The volume per atom and density of 13 crystals that contain tungsten were calculated with PET-OMAD-S+D3(BJ) in UPET and are listed below.

| crystal | volume per atom (Å³) | density (g/cm³) |
|---|---|---|
| WMoS4 (Pmma) | 16.4 | 6.89 |
| Ba2MgWO6 (Fm-3m) | 12.9 | 7.45 |
| WMoSe2S2 (P-6m2) | 17.5 | 7.95 |
| W2Mo2Se5S3 (P3m1) | 17.8 | 8.15 |
| InCuW2O8 (P2) | 11.3 | 8.22 |
| WMoSe4 (Pmmn) | 18.8 | 8.79 |
| W2SeS3 (Cm) | 17.1 | 8.81 |
| W2TeS3 (Pmn2_1) | 18.3 | 8.96 |
| W2Se3S (Cm) | 18.3 | 9.64 |
| W4Se7S (Cm) | 18.6 | 9.85 |
| W4TeSe7 (P3m1) | 19.3 | 10.14 |
| W4Te3Se5 (Cm) | 20.4 | 10.26 |
| W2Te3Se (P3m1) | 21.9 | 10.47 |

In most cases, the crystal with the higher density also has the larger volume per atom. This does not hold for W2Se3S and WMoSe4. The density of W2Se3S, 9.64 g/cm³, exceeds the 8.79 g/cm³ of WMoSe4, but the volume per atom of W2Se3S is smaller: 18.3 Å³ against 18.8 Å³.

Density is the mean atomic mass divided by the volume per atom. With mass in u and volume in Å³, multiplying by 1.6605 gives g/cm³. W2Mo2Se5S3 and InCuW2O8: density 8.15 g/cm³ and 8.22 g/cm³, volume per atom 17.8 Å³ and 11.3 Å³. Almost equal in the one, clearly apart in the other. W2Te3Se has the highest density in the table, 10.47 g/cm³, and WMoS4 the lowest, 6.89 g/cm³.

Some of these crystals exist only on paper, and calculations of this kind do not show which of them can be made.